For 6 crystals of space group P2, the lattice parameter b and Young's modulus were calculated with PET-OMAD-S+D3(BJ), using UPET, and are collected in the table that follows.

| crystal | b (Å) | Young's modulus (GPa) |
|---|---|---|
| MgZnW2O8 | 5.66 | 164.19 |
| InCuW2O8 | 5.76 | 135.99 |
| LiInW2O8 | 5.77 | 131.44 |
| NaInW2O8 | 5.80 | 119.84 |
| InAgW2O8 | 5.83 | 119.28 |
| HfSnCl8 | 7.15 | 19.72 |

A sorting of these crystals by Young's modulus reproduces, in reverse, the sorting by lattice parameter b. Of the crystals in the table, MgZnW2O8 has the highest Young's modulus, at 164.19 GPa, and HfSnCl8 the lowest, at 19.72 GPa.